We calculate the electron affinity and band gap of 18 films with (11-20) faces with PBEsol, using the unnamed code, and collect the values in the table below.

| crystal | crystal structure | film | electron affinity (eV) | band gap (eV) |
|---|---|---|---|---|
| CoAs2O6(11-20) | P-31m | 9.6 Å | 5.9 | 0.26 |
| AsP(11-20) | R3m | 5.4 Å | 4.7 | 0.26 |
| In5As3N2(11-20) | R3m | 5.9 Å | 4.5 | 0.34 |
| In2SbAs(11-20) | R3m | 11.1 Å | 4.2 | 0.44 |
| CdPb3Te4(11-20) | R-3m | 11.2 Å | 4.1 | 0.63 |
| GaAgBrN(11-20) | R3m | 10.0 Å | 5.5 | 0.70 |
| GeSnPb3C3(11-20) | P3m1 | 3.9 Å | 4.1 | 0.70 |
| SrZn2Sb2(11-20) | P-3m1 | 9.0 Å | 3.1 | 0.73 |
| InHgPSe(11-20) | R3m | 6.3 Å | 4.3 | 1.03 |
| GaIn4Sb5(11-20) | R3m | 4.6 Å | 3.8 | 1.03 |
| In2AsP(11-20) | R3m | 8.5 Å | 4.0 | 1.05 |
| ZnInAsTe(11-20) | R3m | 8.6 Å | 4.0 | 1.08 |
| Si2Ge3Sn(11-20) | P3m1 | 8.1 Å, H-capped | 3.4 | 1.10 |
| Ga2AsP(11-20) | P3m1 | 3.9 Å | 3.8 | 1.83 |
| MgSiN2(11-20) | P3m1 | 6.2 Å | 3.1 | 1.88 |
| Zn4CdS5(11-20) | R3m | 3.8 Å | 3.5 | 2.58 |
| Mg2TeS(11-20) | P3m1 | 6.4 Å | 3.1 | 2.58 |
| Al2O3(11-20) | R-3 | 9.6 Å | 3.6 | 3.71 |

Where the band gap is larger, the electron affinity is mostly smaller. Compared with SrZn2Sb2(11-20), Ga2AsP(11-20) has a larger band gap, 1.83 eV against 0.73 eV, but an electron affinity that is larger, 3.8 eV against 3.1 eV.